## Results for crystals of four elements: volume per atom and effective hole mass

The table lists volume per atom and effective hole mass for 11 crystals of four elements, calculated with PBE in VASP 6.6.1.

| crystal | volume per atom (Å³) | hole mass (mₑ) |
|---|---|---|
| Sc3AlGaN5 (R3m) | 10.6 | 0.64 |
| ZrHfGe2O8 (C2/m) | 11.4 | 1.73 |
| AlIn5WO12 (P1) | 12.3 | 3.35 |
| Y2TaNbO8 (P2) | 12.5 | 1.87 |
| LaLuY2O6 (P3m1) | 14.2 | 1.22 |
| RbNaBi2O4 (C2) | 21.6 | 1.99 |
| Ca4Zr4S11O (P1) | 21.8 | 0.68 |
| Al8GaInAs10 (Cm) | 24.1 | 0.21 |
| Zn5Pb2SeS6 (R3m) | 24.2 | 0.55 |
| Al5In2As6P (Cm) | 24.7 | 0.20 |
| BaLa3P3S (P-6m2) | 33.6 | 0.43 |

Effective hole mass and volume per atom tend to move in opposite directions here. Crystals with a larger effective hole mass mostly show a smaller volume per atom. Compared with Sc3AlGaN5, RbNaBi2O4 has a larger effective hole mass (1.99 mₑ against 0.64 mₑ) but a larger volume per atom (21.6 Å³ against 10.6 Å³), contrary to the tendency.

The densities here come from PBE, which usually gives slightly larger volumes than measured and therefore slightly lower densities.